The elastic constant C13, elastic constant C33 and mean nearest-neighbour distance of crystals that contain hafnium from calculation

The calculations used PET-OMat-S as implemented in UPET 0.3.1. They were carried out for 15 crystals that contain hafnium. The table gives the resulting elastic constant C13, elastic constant C33 and mean nearest-neighbour distance.

```
crystal     structure  C13 (GPa)  C33 (GPa)  mean nearest-neighbour distance (Å)
HfVRu2O8        P-4m2        125      190.7                                1.980
HfCd2GeO6          R3        112      201.2                                2.008
HfCrN2          P-3m1        159      474.2                                2.174
ZrHfMo4N6          R3        216      630.5                                2.203
ZrHfMoN3         P3m1        185      402.1                                2.213
HfNb6N7          R-3m        228      338.0                                2.219
Zr2Hf2NbN5     I4/mmm        134      477.0                                2.248
Hf2NbCN2        P-3m1        175      405.8                                2.263
HfTaC2         P4/mmm        112      598.1                                2.273
HfVSiC         P4/mmm         52      454.1                                2.318
HfTi3Al2C2       P3m1         59      277.3                                2.332
HfSeS             R3m         22       86.9                                2.597
HfGe2Sn         P-4m2         48       72.3                                2.672
HfNiSi2        P4/mmm         96      222.1                                2.708
ZrHfZn6          I4mm         80      113.5                                2.765
```

No crystal in the table exceeds the elastic constant C13 of HfNb6N7, which is 228 GPa. None falls below that of HfSeS, which is 22 GPa. In most pairs of crystals, the one with the higher elastic constant C13 has the smaller mean nearest-neighbour distance. Compare HfNb6N7 with HfVRu2O8. HfNb6N7 has the higher elastic constant C13 of the two, 228 GPa against 125 GPa. Its mean nearest-neighbour distance is still larger, 2.219 Å against 1.980 Å. This pair is an exception. A further exception involves Hf2NbCN2 and HfCd2GeO6. The elastic constant C13 is 175 GPa for Hf2NbCN2 and 112 GPa for HfCd2GeO6. So Hf2NbCN2 has the higher elastic constant C13. Its mean nearest-neighbour distance of 2.263 Å is nevertheless larger than the 2.008 Å of HfCd2GeO6. The 6 crystals that contain nitrogen have a mean elastic constant C13 of 183 GPa. The others have a mean of 78 GPa.